Calculated band gap and electron affinity of films with (100) faces

This table holds band gap and electron affinity for 8 films with (100) faces. The calculations used PBE+D3(BJ) as implemented in VASP 6.6.1. The structures were relaxed beforehand with PBE.

| crystal | crystal structure | film | band gap (eV) | electron affinity (eV) |
|---|---|---|---|---|
| CsNa2BO3(100) | Pmmn | 14.7 Å | 2.03 | 2.060 |
| LaAgSO(100) | P4/nmm | 16.4 Å | 1.12 | 2.889 |
| MgSiO3(100) | C2/m | 5.2 Å | 2.78 | 3.563 |
| AlGa2SbAs2(100) | I-4m2 | 4.2 Å | 1.02 | 3.934 |
| InAlN2(100) | Pna2_1 | 14.4 Å | 0.92 | 4.310 |
| SiGeO4(100) | P-42_1m | 8.7 Å | 2.90 | 5.478 |
| GeSnO4(100) | P-42_1m | 4.7 Å | 2.44 | 5.909 |
| SnO2(100) | rutile | 12.0 Å | 1.32 | 6.653 |

Sorted by band gap, the crystals show no clear pattern in electron affinity. In band gap, InAlN2(100) sits at the bottom with 0.92 eV. SiGeO4(100) sits at the top with 2.90 eV.